# Outward shift of the neighbours, defect formation energy and maximum shift of a host atom across point defects in crystals that contain oxygen

Let's start with the table. It has 6 point defects in crystals that contain oxygen, and the outward shift of the neighbours, defect formation energy and maximum shift of a host atom for each come from calculations with SevenNet-0 in SevenNet.

| crystal | crystal structure | defect | mean outward shift of neighbours (Å) | defect formation energy (eV) | max. shift of a host atom (Å) |
|---|---|---|---|---|---|
| ZrHf3O8 | Amm2 | O vacancy (site 1 of 6), cell of 23 atoms | 0.00 | 6.7 | 0.2 |
| La3LuO6 | Cm | O vacancy (site 5 of 6), cell of 29 atoms | 0.05 | 6.3 | 0.5 |
| TiO2 | P6_422 | O vacancy, cell of 26 atoms | -0.07 | 6.2 | 0.4 |
| ZnCdO2 | Cm | Zn vacancy, +3% biaxial strain in the (10-10) plane, cell of 35 atoms | 0.48 | 4.6 | 0.6 |
| K3CO3F | R-3c | F vacancy, cell of 31 atoms | 0.11 | 5.1 | 0.1 |
| CaIrO3 | Cmcm | Ir vacancy, cell of 29 atoms | 0.19 | 1.7 | 0.6 |

Now compare outward shift of the neighbours with defect formation energy: crystals with a larger outward shift of the neighbours mostly have a lower defect formation energy. If you compare the O vacancy in ZrHf3O8 with the O vacancy in TiO2, it goes against the trend. The O vacancy in ZrHf3O8 has the larger outward shift of the neighbours (0.00 Å against -0.07 Å), and still its defect formation energy (6.7 eV) is higher than that of the O vacancy in TiO2 (6.2 eV). For outward shift of the neighbours, the two ends are the Zn vacancy in ZnCdO2 at 0.48 Å and the O vacancy in TiO2 at -0.07 Å. The energies below are for neutral defects, with atoms exchanged with the pure elements.